# Calculated defect formation energy and maximum shift of a host atom: oxygen interstitials

This table gives calculated values of the defect formation energy and maximum shift of a host atom for 9 oxygen interstitials. All values come from MACE-MPA-0+D3(BJ) calculations run in MACE.

\begin{tabular}{lrrrr}
\hline
crystal & crystal structure & defect & defect formation energy (eV) & max. shift of a host atom (Å) \\
\hline
La2SO2 & P-3m1 & O interstitial, cell of 31 atoms & -1.0 & 0.4 \\
MgIn2S4 & spinel & O interstitial, cell of 29 atoms & -0.7 & 0.5 \\
Ba2ZrTiO6 & P4mm & O interstitial, cell of 31 atoms & 1.3 & 0.6 \\
Sb2Se3 & Pnma & O interstitial, cell of 41 atoms & -1.3 & 0.8 \\
MgZnO2 & R3m & O interstitial, cell of 29 atoms & 1.1 & 0.8 \\
HfGeO4 & I4\_1/a & O interstitial, cell of 25 atoms & 2.5 & 0.8 \\
BaSrTi2O6 & Cm & O interstitial, cell of 31 atoms & 1.6 & 0.8 \\
ZrHfSi2O8 & Pm & O interstitial, cell of 25 atoms & 1.6 & 1.1 \\
Zr2HfS6 & P-3m1 & O interstitial, cell of 37 atoms & -1.6 & 1.4 \\
\hline
\end{tabular}

No clear connection between the defect formation energy and the maximum shift of a host atom can be seen in this table. On average, the defect formation energy is 1.2 eV for the 6 crystals that contain oxygen. For the remaining crystals it is -1.2 eV.

The defects are neutral, and their energies are given for atoms exchanged with the pure elements.